Data on density, band gap and mean nearest-neighbour distance for crystals of three elements

Calculations with optB88-vdW in SIESTA 5.4.2 supplied the density, band gap and mean nearest-neighbour distance shown here for 16 crystals of three elements. The mean atomic mass needs no calculation beyond the formula itself.

```
crystal      structure  mean atomic mass (u)  density (g/cm³)  band gap (eV)  mean nearest-neighbour distance (Å)
MnBiTe3           C2/m                129.34              6.9            0.0                               2.8069
HfMoO5            I4mm                 50.63              4.3            0.9                               1.8725
ZrHf2Se6         P-31m                102.45              6.6            0.5                               2.6928
AgH2N         P4_2/ncm                 30.97              5.5            0.0                               1.4232
LaAuO2            Pnnm                 91.97              8.9            2.4                               2.1593
Ti2FeS4         spinel                 39.97              3.6            0.0                               2.3140
Ni2TeS              Cm                 69.26              6.4            0.0                               2.2453
TaNbO5              Pm                 50.55              6.0            1.5                               1.9368
Ga2BiBr          P-6m2                107.08              5.5            0.0                               2.7533
TiRhSb    half-Heusler                 90.85              7.7            0.8                               2.6700
Ti3N2O3           Cmcm                 27.45              3.9            1.5                               1.9698
GeICl             Pnma                 78.33              4.4            2.4                               2.6247
Li2GaIr          F-43m                 68.96              8.4            0.0                               2.6053
NiAgAu2          F-43m                140.13             14.4            0.0                               2.7572
LuTaO4            Cmmm                 69.99              8.9            2.5                               2.0291
ScGa2N3          I-4m2                 37.74              4.9            1.8                               2.0138
```

Mean nearest-neighbour distance and mean atomic mass tend to rise together here: where the mean nearest-neighbour distance is larger, the mean atomic mass is usually higher too. Consider Ti2FeS4 and LuTaO4. Although the mean nearest-neighbour distance of Ti2FeS4 is larger (2.3140 Å against 2.0291 Å), its mean atomic mass is lower: 39.97 u against 69.99 u. At 2.8069 Å, the mean nearest-neighbour distance of MnBiTe3 is the largest listed. AgH2N sits at the other end with 1.4232 Å.